# Elastic constant C13, elastic constant C12 and volume per atom across crystals that contain potassium

For 8 crystals that contain potassium, the table gives elastic constant C13, elastic constant C12 and volume per atom. Everything in it was computed with PET-OMat-S in UPET 0.3.1. Mean atomic mass is just worked out from the formula, so it isn't a computed result like the other columns.

\begin{tabular}{lrrrrr}
\hline
crystal & structure & C13 (GPa) & mean atomic mass (u) & C12 (GPa) & volume per atom (Å³) \\
\hline
K2TiMoO6 & P4/mmm & 70 & 32 & 77.01 & 12.4 \\
KAg2BN2 & I4/mmm & 60 & 49 & 68.13 & 15.5 \\
KLiMoN2 & P-4m2 & 24 & 34 & 112.57 & 16.0 \\
KNbCuN2 & P-4m2 & 20 & 45 & 68.81 & 17.5 \\
KSnAs & P6\_3mc & 12 & 78 & 17.30 & 32.8 \\
KNaTe & P4/nmm & 12 & 63 & 4.99 & 35.9 \\
K4BeAsP & R3m & 7 & 39 & 10.25 & 33.9 \\
K5CuSe3 & P-62m & 1 & 55 & 21.73 & 36.4 \\
\hline
\end{tabular}

The elastic constant C12 ranges from 4.99 GPa for KNaTe up to 112.57 GPa for KLiMoN2. Broadly, the crystals with a higher elastic constant C12 are the ones with a smaller volume per atom, though there are exceptions. One exception is K5CuSe3 compared with K4BeAsP: the elastic constant C12 of K5CuSe3 is higher (21.73 GPa against 10.25 GPa), but its volume per atom is larger, at 36.4 Å³ against 33.9 Å³. For the 3 crystals that contain nitrogen, the mean elastic constant C12 is 83.17 GPa. For all the others it is 26.26 GPa.